The table lists the mean nearest-neighbour distance and density of 11 crystals that contain mercury, all calculated with PBEsol in VASP 6.6.1.

| crystal | structure | mean nearest-neighbour distance (Å) | density (g/cm³) |
|---|---|---|---|
| Mg2HgSe3 | Imm2 | 2.5836 | 5.0 |
| BaHgTe2 | R-3m | 3.1867 | 7.1 |
| MgHg2S3 | Pmn2_1 | 2.4933 | 5.9 |
| Rb2MnHgF6 | Fm-3m | 2.2631 | 5.4 |
| Cd3HgTe2S2 | Cm | 2.6107 | 6.1 |
| Zn3CdHg2Se6 | Cm | 2.5077 | 6.4 |
| CdHg5Sb4 | P-42m | 2.9184 | 8.7 |
| Mg2HgC3N6 | C2/m | 1.4913 | 4.3 |
| ZnHg2PbTe4 | Pmm2 | 2.7603 | 7.0 |
| GaAuHg2Te4 | I-4 | 2.7019 | 7.7 |
| Mg3HgSe2S2 | Amm2 | 2.4955 | 4.1 |

Of the crystals in the table, BaHgTe2 has the largest mean nearest-neighbour distance, at 3.1867 Å, while Mg2HgC3N6 has the smallest, at 1.4913 Å. On the whole, the mean nearest-neighbour distance is larger where the density is higher, although the rule is not strict. Not every pair fits, however. Compared with Mg2HgSe3, MgHg2S3 has the higher density, 5.9 g/cm³ against 5.0 g/cm³, and still its mean nearest-neighbour distance of 2.4933 Å is smaller than the 2.5836 Å of Mg2HgSe3.